Data on band gaps for crystals of space group Pnma

Calculations with TASK in GPAW supplied the band gaps shown here for 8 crystals of space group Pnma. Geometries come from an earlier relaxation with r2SCAN. Only the formula is needed for the mean atomic mass, so it is not a result of the calculations.

| crystal | band gap (eV) | mean atomic mass (u) |
|---|---|---|
| SrH2 | 4.9 | 29.88 |
| CaH2 | 4.6 | 14.03 |
| BaH2 | 4.5 | 46.45 |
| TlPbBr3 | 4.0 | 130.26 |
| CsPbI3 | 3.8 | 144.16 |
| MgH2 | 3.7 | 8.77 |
| ZnGeO3 | 3.4 | 37.20 |
| CuSbS2 | 1.3 | 62.36 |

Between mean atomic mass and band gap, the table shows no evident link.